Crystals of space group F-43m, calculated volume per atom and net spin moment per atom

Listed are 8 crystals of space group F-43m with their volume per atom and net spin moment per atom, as calculated with PBE+U in VASP.

| crystal | volume per atom (Å³) | net moment per atom (μB) |
|---|---|---|
| CoNi5O8 | 10.1 | 0.071 |
| MgFeNi4O8 | 10.4 | 0.000 |
| TiNi4GeO8 | 10.4 | 0.000 |
| Ni6SbAsO12 | 10.8 | 0.500 |
| NiCu4F7 | 15.0 | 0.250 |
| CrAg4F7 | 18.8 | 0.250 |
| Tl4NiF7 | 23.5 | 0.083 |
| Gd4MgPt | 28.9 | 5.074 |

The net spin moment per atom and the volume per atom largely follow each other: a larger net spin moment per atom usually comes with a larger volume per atom. One exception is Ni6SbAsO12 compared with Tl4NiF7: its net spin moment per atom is larger (0.500 μB against 0.083 μB), but its volume per atom is smaller (10.8 Å³ against 23.5 Å³).